### Defect formation energy, outward shift of the neighbours and maximum shift of a host atom computed for point defects in crystals that contain germanium

Here are 11 point defects in crystals that contain germanium. For each I give the defect formation energy, outward shift of the neighbours and maximum shift of a host atom as I calculated them at the PBEsol level with VASP 6.6.1.

\begin{tabular}{lrrrrr}
\hline
crystal & crystal structure & defect & defect formation energy (eV) & mean outward shift of neighbours (Å) & max. shift of a host atom (Å) \\
\hline
Si3GeSn2 & P3m1 & Ge vacancy, cell of 23 atoms & 2.1 & -0.5 & 1.2 \\
SiGeO4 & C222\_1 & Si vacancy, cell of 23 atoms & 14.9 & -0.3 & 0.6 \\
Mg2SiGeO6 & Cm & Mg vacancy (4-fold site), cell of 29 atoms & 5.8 & -0.2 & 0.7 \\
Si5Ge6Sn & Cm & Si vacancy (site 2 of 5), cell of 35 atoms & 2.6 & -0.2 & 0.3 \\
SrPd2Ge2 & I4/mmm & Pd vacancy, cell of 24 atoms & 1.5 & -0.1 & 0.2 \\
Ca2Pd3Ge & R-3m & Ca vacancy, cell of 23 atoms & 1.7 & -0.1 & 0.6 \\
Sc6ZnGeN8 & P-42m & Zn-on-Sc antisite (site 3 of 3), cell of 32 atoms & 4.9 & 0.0 & 0.0 \\
Si2GeN4 & Pm & Ge vacancy (site 2 of 2), cell of 27 atoms & 9.3 & 0.0 & 0.2 \\
Zn4SiGeO8 & I-4 & Zn vacancy, cell of 27 atoms & 6.4 & 0.1 & 0.1 \\
ZrHfGe2O8 & P422 & Ge vacancy, cell of 23 atoms & 11.3 & 0.1 & 0.2 \\
GeSiC2 & R3m & Ge-on-C antisite (next to 1 Ge and 3 Si), cell of 28 atoms & 3.0 & 0.3 & 0.3 \\
\hline
\end{tabular}

Of all the crystals here, the Ge vacancy in Si3GeSn2 has the largest maximum shift of a host atom, 1.2 Å, and the Zn-on-Sc antisite in Sc6ZnGeN8 the smallest maximum shift of a host atom, 0.0 Å. I see a general trend: a larger outward shift of the neighbours usually comes with a smaller maximum shift of a host atom. I'd point out the Ge-on-C antisite in GeSiC2 and the Zn-on-Sc antisite in Sc6ZnGeN8 as a counterexample. The Ge-on-C antisite in GeSiC2 has an outward shift of the neighbours of 0.3 Å and the Zn-on-Sc antisite in Sc6ZnGeN8 one of 0.0 Å, while their maximum shifts of a host atom are 0.3 Å and 0.0 Å, so the maximum shift of a host atom of the Ge-on-C antisite in GeSiC2 is larger. The defect energies assume neutral defects and atoms exchanged with the pure elements.